The table below lists the volume per atom, lattice parameter c and formation energy of 6 crystals of space group I4/mmm that contain boron. All values were calculated with PBE+U in VASP 6.6.1.

| crystal | volume per atom (Å³) | c (Å) | formation energy (eV/atom) |
|---|---|---|---|
| Gd6Al23B | 19.0 | 13.143 | -0.250 |
| EuTbNi2B8 | 10.4 | 8.586 | -0.476 |
| EuYNi2B8 | 10.4 | 8.583 | -0.476 |
| SmGdIr2B8 | 11.3 | 8.582 | -0.615 |
| GdTbNi2B8 | 10.2 | 8.543 | -0.567 |
| GdDyNi2B8 | 10.1 | 8.534 | -0.568 |

The volume per atom mostly follows the lattice parameter c, so that a larger lattice parameter c tends to come with a larger volume per atom. This does not hold for EuTbNi2B8 and SmGdIr2B8. Although EuTbNi2B8 has the larger lattice parameter c of the two (8.586 Å against 8.582 Å), its volume per atom is smaller, at 10.4 Å³ against 11.3 Å³. Of the crystals in the table, Gd6Al23B has the largest volume per atom, at 19.0 Å³, and GdDyNi2B8 has the smallest, at 10.1 Å³.

These results do not tell whether every crystal listed can actually be made. Some are known only from calculations.